## Crystals that contain indium: mean nearest-neighbour distance and density of states near the Fermi level

We compute the mean nearest-neighbour distance and density of states near the Fermi level of 7 crystals that contain indium with PBEsol, using VASP, and collect the results in the table.

| crystal | structure | mean nearest-neighbour distance (Å) | DOS within 0.2 eV of the Fermi level (states/eV per atom) |
|---|---|---|---|
| ScInNiO4 | I4mm | 1.931 | 0.265 |
| InAu3O2 | R-3m | 2.095 | 0.040 |
| InBSb2 | P-4m2 | 2.465 | 0.128 |
| MgScInC | P-6m2 | 2.484 | 0.522 |
| Sc6InB2Sb | P4/mmm | 2.488 | 0.309 |
| InAu4Ge | R3 | 2.758 | 0.343 |
| AlIn | R-3m | 3.054 | 0.448 |

A higher density of states near the Fermi level tends to go with a larger mean nearest-neighbour distance in this set. One exception involves MgScInC and InAu4Ge. The density of states near the Fermi level of MgScInC is higher (0.522 states/eV per atom against 0.343 states/eV per atom), but its mean nearest-neighbour distance is smaller (2.484 Å against 2.758 Å). Of all entries, AlIn has the largest mean nearest-neighbour distance, at 3.054 Å, and ScInNiO4 has the smallest, at 1.931 Å.